Below, the density and mean nearest-neighbour distance are listed for 12 crystals that contain titanium. These values were obtained from calculations with CHGNet 0.3.0 in the chgnet package. No calculation was needed for the mean atomic mass, since it follows from the formula.

| crystal | structure | density (g/cm³) | mean atomic mass (u) | mean nearest-neighbour distance (Å) |
|---|---|---|---|---|
| Sr2ZrTiO6 | Fm-3m | 5.05 | 41.0 | 2.167 |
| YTi4Cu3O12 | Im-3 | 5.27 | 33.1 | 2.014 |
| TiNb3O8 | Immm | 5.30 | 37.9 | 2.019 |
| ZrTiN2 | R-3m | 6.37 | 41.8 | 2.197 |
| Ti4Ni3PtSi4 | Pm | 6.81 | 56.2 | 2.418 |
| TiAg | P4/nmm | 7.36 | 77.9 | 2.847 |
| TiMo | Cmmm | 7.42 | 71.9 | 2.689 |
| Ti2NiIrSi2 | Pmn2_1 | 7.93 | 67.1 | 2.451 |
| TiRh | P4/mmm | 8.30 | 75.4 | 2.705 |
| HfTiPb2O6 | I4mm | 8.84 | 73.7 | 2.061 |
| TiWC2 | R-3m | 10.24 | 63.9 | 2.153 |
| TiOs | CsCl type | 13.31 | 119.0 | 2.682 |

- The mean nearest-neighbour distance and the mean atomic mass broadly rise together: the crystals with a larger mean nearest-neighbour distance mostly have a higher mean atomic mass.
- An exception is seen with Ti4Ni3PtSi4 and HfTiPb2O6: Ti4Ni3PtSi4 has the larger mean nearest-neighbour distance (2.418 Å against 2.061 Å), yet its mean atomic mass (56.2 u) is lower than that of HfTiPb2O6 (73.7 u).
- The largest mean nearest-neighbour distance in the table is found for TiAg (2.847 Å), and the smallest for YTi4Cu3O12 (2.014 Å).